## Minimum direct gap and effective hole mass for a set of crystals that contain aluminium

Table contents: minimum direct gap and effective hole mass of 9 crystals that contain aluminium, from LDA calculations performed with CP2K. Structural relaxation was performed with r2SCAN+D3(BJ) before the property calculations. The mean atomic masses listed are formula-based values, not calculation results.

| crystal | mean atomic mass (u) | minimum direct gap (eV) | hole mass (mₑ) |
|---|---|---|---|
| Al2Ga6TeSe7 (P3m1) | 72.04 | 0.48 | 0.26 |
| Al4B4AsN7 (Pmm2) | 20.26 | 1.36 | 0.41 |
| AlB4As2N3 (Cm) | 26.21 | 1.36 | 0.47 |
| Al4B4PN7 (Pmm2) | 17.51 | 1.58 | 1.07 |
| Al4Se3S (P3m1) | 47.11 | 1.92 | 0.46 |
| Al2Ge4O11 (P-1) | 30.62 | 2.17 | 3.03 |
| AlGa2BN4 (Pmm2) | 29.16 | 2.47 | 1.44 |
| AlB6N7 (Fmm2) | 13.56 | 3.57 | 1.11 |
| AlB5N6 (P-62m) | 13.76 | 3.67 | 0.88 |

Crystals with a larger minimum direct gap tend to have a larger effective hole mass. Compared with Al2Ge4O11, AlB5N6 has a larger minimum direct gap (3.67 eV against 2.17 eV), while its effective hole mass is smaller (0.88 mₑ against 3.03 mₑ). Among the listed crystals, effective hole mass is largest for Al2Ge4O11 (3.03 mₑ) and smallest for Al2Ga6TeSe7 (0.26 mₑ).